### Crystals of space group Imm2: minimum optical phonon frequency, Young's modulus and bulk modulus

Calculations with MACE-MPA-0 in MACE gave minimum optical phonon frequency, Young's modulus and bulk modulus for 16 crystals of space group Imm2. The results are listed below.

```json
[
  {"crystal": "NbIrRu2O8", "min. optical phonon at Γ (cm⁻¹)": 83.16, "Young's modulus (GPa)": 170.4, "bulk modulus (GPa)": 236.8},
  {"crystal": "Zn3TeSeS", "min. optical phonon at Γ (cm⁻¹)": 49.20, "Young's modulus (GPa)": 58.9, "bulk modulus (GPa)": 52.2},
  {"crystal": "ScAlGaN3", "min. optical phonon at Γ (cm⁻¹)": 37.77, "Young's modulus (GPa)": 274.4, "bulk modulus (GPa)": 213.5},
  {"crystal": "In2WB2", "min. optical phonon at Γ (cm⁻¹)": 57.92, "Young's modulus (GPa)": 95.1, "bulk modulus (GPa)": 107.5},
  {"crystal": "MnZn2Te3", "min. optical phonon at Γ (cm⁻¹)": 52.40, "Young's modulus (GPa)": 45.2, "bulk modulus (GPa)": 40.5},
  {"crystal": "Ti2Mo2CN3", "min. optical phonon at Γ (cm⁻¹)": 120.62, "Young's modulus (GPa)": 327.8, "bulk modulus (GPa)": 304.8},
  {"crystal": "Si4SnPbC4", "min. optical phonon at Γ (cm⁻¹)": 50.90, "Young's modulus (GPa)": 126.6, "bulk modulus (GPa)": 135.3},
  {"crystal": "Si2GeSnC2", "min. optical phonon at Γ (cm⁻¹)": 78.29, "Young's modulus (GPa)": 122.9, "bulk modulus (GPa)": 85.7},
  {"crystal": "BaSrAs", "min. optical phonon at Γ (cm⁻¹)": 27.96, "Young's modulus (GPa)": 29.9, "bulk modulus (GPa)": 26.3},
  {"crystal": "AlB4AsP4", "min. optical phonon at Γ (cm⁻¹)": 104.30, "Young's modulus (GPa)": 157.8, "bulk modulus (GPa)": 113.7},
  {"crystal": "TaSi4C5", "min. optical phonon at Γ (cm⁻¹)": 129.05, "Young's modulus (GPa)": 259.1, "bulk modulus (GPa)": 183.6},
  {"crystal": "Ta2AsP", "min. optical phonon at Γ (cm⁻¹)": 103.18, "Young's modulus (GPa)": 304.5, "bulk modulus (GPa)": 201.6},
  {"crystal": "BaAl2Ga2", "min. optical phonon at Γ (cm⁻¹)": 61.67, "Young's modulus (GPa)": 71.7, "bulk modulus (GPa)": 50.0},
  {"crystal": "Ge5Sn3C2", "min. optical phonon at Γ (cm⁻¹)": 32.82, "Young's modulus (GPa)": 56.7, "bulk modulus (GPa)": 71.5},
  {"crystal": "Al2GaAsN2", "min. optical phonon at Γ (cm⁻¹)": 125.72, "Young's modulus (GPa)": 147.0, "bulk modulus (GPa)": 118.7},
  {"crystal": "Al2GaSb2As", "min. optical phonon at Γ (cm⁻¹)": 68.71, "Young's modulus (GPa)": 69.4, "bulk modulus (GPa)": 54.1}
]
```

Crystals with a higher Young's modulus mostly have a higher bulk modulus as well. BaAl2Ga2 does not follow this. Its Young's modulus is higher than that of Ge5Sn3C2, 71.7 GPa against 56.7 GPa. Yet its bulk modulus is lower: 50.0 GPa against 71.5 GPa.